## Computed Poisson's ratio, Debye temperature and mean nearest-neighbour distance for a set of crystals of four elements

Using SevenNet at the SevenNet-l3i5 level, the Poisson's ratio, Debye temperature and mean nearest-neighbour distance were computed for 16 crystals of four elements, and the table below reports them.

```
crystal     structure  Poisson's ratio  elastic Debye temperature (K)  mean nearest-neighbour distance (Å)
BaSrCdP2       Cmc2_1           0.2816                         230.05                               2.8732
RbLaZr2S6      P4/mmm           0.3232                         315.47                               2.6972
AlCoAgPt         P4mm           0.4090                         255.13                               2.5685
ZnCdNiSn         P3m1           0.3801                         178.14                               2.5586
Pd2PtIrSi4         Pm           0.3933                         266.93                               2.4219
NiRuSiGe       Pmn2_1           0.3554                         388.04                               2.4028
TiNbSiC           R3m           0.3088                         491.91                               2.2908
BaCaZr2O6        Pmm2           0.2975                         459.71                               2.1850
LuY5Ta2O14       C2/m           0.2853                         450.03                               2.1032
TiCd2SnO6          R3           0.3682                         356.99                               2.0462
AlGaIn6N8          Cm           0.3121                         417.17                               2.0394
In2CdGeO6          R3           0.3405                         399.21                               2.0175
KZr2AlO6         Amm2           0.3332                         352.04                               1.9820
Nb3AlGa2N8         Pm           0.3402                         361.39                               1.9371
MgAl4SnO8        C2/m           0.3079                         625.40                               1.9055
VGaSi2O8        I-4m2           0.3502                         642.65                               1.6912
```

In general, a higher Debye temperature goes along with a smaller mean nearest-neighbour distance in these crystals, with some exceptions. One exception is TiNbSiC compared with KZr2AlO6. Although the Debye temperature of TiNbSiC is higher, at 491.91 K against 352.04 K, its mean nearest-neighbour distance of 2.2908 Å is larger than the 1.9820 Å of KZr2AlO6.

The calculations say nothing about whether each of these crystals can be made, and a number of them exist only on paper.